The table below lists 11 crystals of space group P3m1 with their longitudinal speed of sound, shear modulus, volume per atom and elastic constant C11, all calculated with PET-OMat-S in UPET.

```
crystal,longitudinal speed of sound (km/s),shear modulus (GPa),volume per atom (Å³),C11 (GPa)
Hf5NbCN5,5.958,144.96,11.71,438.66
Al4AsP3,7.159,44.41,21.51,141.89
MnNiTeSe,3.797,18.40,18.79,101.52
CoIrRuSi6,5.790,41.22,14.60,212.58
Ta4WCN4,6.331,195.41,10.95,600.16
TiCoN2,7.299,59.77,9.90,342.97
ZrNbCN,7.486,127.34,11.81,446.42
Mg4CdS5,5.532,18.94,23.69,80.69
NbCrMo2C2,6.904,112.83,12.34,423.05
TaCr3CN3,7.627,182.92,9.06,450.88
CdCo3O4,5.138,23.26,13.42,140.31
```

On the whole, the volume per atom goes down as the elastic constant C11 goes up: where the elastic constant C11 is higher, the volume per atom is mostly smaller. For ZrNbCN against TiCoN2 it works the other way: the higher elastic constant C11 belongs to ZrNbCN (446.42 GPa against 342.97 GPa), but the volume per atom of ZrNbCN is larger (11.81 Å³ against 9.90 Å³). Looking at the volume per atom, Mg4CdS5 comes out on top with 23.69 Å³, and TaCr3CN3 comes last with 9.06 Å³.